The table lists the formation energy and density of states near the Fermi level of 11 crystals that contain tantalum, calculated with r2SCAN in the unnamed code.

| crystal | formation energy (eV/atom) | DOS within 0.2 eV of the Fermi level (states/eV per atom) |
|---|---|---|
| Ta2Nb4C3 (P-3m1) | −0.658 | 0.2 |
| Ti2TaNbN4 (Cmmm) | −1.520 | 0.4 |
| TaMoCS (P3m1) | −0.440 | 0.4 |
| ZrTa2MoSi2 (Fmm2) | −0.556 | 0.6 |
| Ta2Al3Co (R-3m) | −0.421 | 0.8 |
| TiTa3 (Fm-3m) | 0.061 | 1.6 |
| Zr2TaGe2 (P4/mbm) | −0.792 | 0.4 |
| Ta4WMo5 (P4/mmm) | −0.179 | 0.5 |
| Ta8Cr (I4/mmm) | 0.062 | 1.2 |
| Y4TaN5 (I4) | −1.790 | 0.2 |
| CaLaTa2O6 (Fm-3m) | −2.980 | 0.3 |

A higher formation energy mostly goes with a higher density of states near the Fermi level. The tendency does not hold for Ta2Nb4C3 and Ti2TaNbN4: the formation energy of Ta2Nb4C3 is higher (−0.658 eV/atom against −1.520 eV/atom), but its density of states near the Fermi level, 0.2 states/eV per atom, is lower than that of Ti2TaNbN4, 0.4 states/eV per atom.